## Calculated maximum zone-centre phonon frequency without LO shift and shear modulus of crystals of space group P3m1

Here is what I got for 7 crystals of space group P3m1. The table lists their maximum zone-centre phonon frequency without LO shift and shear modulus, all calculated with PBEsol in SIESTA 5.4.2.

```
crystal,"max. phonon at Γ, no LO shift (cm⁻¹)",shear modulus (GPa)
GaInSb2,208.87,23.2
Zn2CdHgSe4,234.42,15.1
GaInAs2,248.13,30.8
MgCdHgSe3,288.28,12.4
GaInP2,352.53,38.1
YGaN2,621.24,37.4
Al2PN,637.79,52.1
```

- Crystals with a higher shear modulus mostly have a higher maximum zone-centre phonon frequency without LO shift as well, though not in every case.
- One case that doesn't fit is GaInSb2 compared with MgCdHgSe3. The shear modulus of GaInSb2 is 23.2 GPa and that of MgCdHgSe3 is 12.4 GPa, but the maximum zone-centre phonon frequency without LO shift of GaInSb2 (208.87 cm⁻¹) is lower than the 288.28 cm⁻¹ of MgCdHgSe3.
- Going down the group (GaInP2 38.1 GPa, GaInAs2 30.8 GPa, GaInSb2 23.2 GPa), the shear modulus falls at every step.